Below you find the density and mean nearest-neighbour distance for 13 crystals of space group Pm-3m. The numbers are calculated values. We used SCAN in VASP. The column for mean atomic mass needs no calculation. The formula gives it directly.

| crystal | density (g/cm³) | mean atomic mass (u) | mean nearest-neighbour distance (Å) |
|---|---|---|---|
| CaB6 | 2.5 | 15 | 1.86 |
| Ca3SbCl3 | 2.8 | 50 | 2.97 |
| Ca3ZnO | 3.0 | 40 | 2.60 |
| Sc3AlC | 3.2 | 35 | 2.44 |
| YB6 | 3.8 | 22 | 1.82 |
| Ca3SnO | 3.8 | 51 | 2.61 |
| Sr3SiO | 4.0 | 61 | 2.72 |
| Ba3ZnO | 5.1 | 99 | 2.95 |
| NiRu3Si8 | 5.7 | 49 | 2.33 |
| Ga3AlAs4 | 6.0 | 67 | 2.65 |
| Nb4CN3 | 8.0 | 53 | 2.23 |
| Lu3InC | 10.2 | 130 | 2.56 |
| Ta4CN3 | 15.2 | 97 | 2.20 |

Of all crystals here, Ta4CN3 has the highest density: 15.2 g/cm³. CaB6 has the lowest density: 2.5 g/cm³. In most cases a higher density goes with a higher mean atomic mass. The tendency does not always hold. For YB6 the density is 3.8 g/cm³, for Ca3SbCl3 it is 2.8 g/cm³. The mean atomic mass of YB6 is 22 u, which is lower than the 50 u of Ca3SbCl3. Look at the volume per atom: 29.9 Å³ for Ca3SbCl3 and 9.7 Å³ for YB6. The atoms of Ca3SbCl3 are heavier, but they are spread over more room. Since density is mean atomic mass divided by volume per atom, Ca3SbCl3 comes out less dense. The 4 crystals that contain carbon have a mean density of 9.2 g/cm³. For the others the mean is 4.1 g/cm³.